A table of Poisson's ratio and lattice parameter a for crystals of space group Pmma that contain platinum

The values in the following table, the Poisson's ratio and lattice parameter a of 8 crystals of space group Pmma that contain platinum, were obtained from PBEsol calculations in VASP 6.6.1.

```
crystal	Poisson's ratio	a (Å)
CoPt	0.3354	4.2511
VPt	0.2881	4.3527
PtRe	0.3175	4.4297
PtMo	0.2812	4.4560
PtW	0.2866	4.4724
NbPt	0.2950	4.5924
TaPt	0.3062	4.6150
FeNi2Pt	0.3086	5.2349
```

For these crystals, there is no evident connection between the lattice parameter a and the Poisson's ratio. Along the series VPt 4.3527 Å, NbPt 4.5924 Å, TaPt 4.6150 Å, in which a single element moves down its group, the lattice parameter a rises at each step. At 5.2349 Å, the lattice parameter a of FeNi2Pt is the largest in the table. At the other end stands CoPt, whose lattice parameter a of 4.2511 Å is the smallest.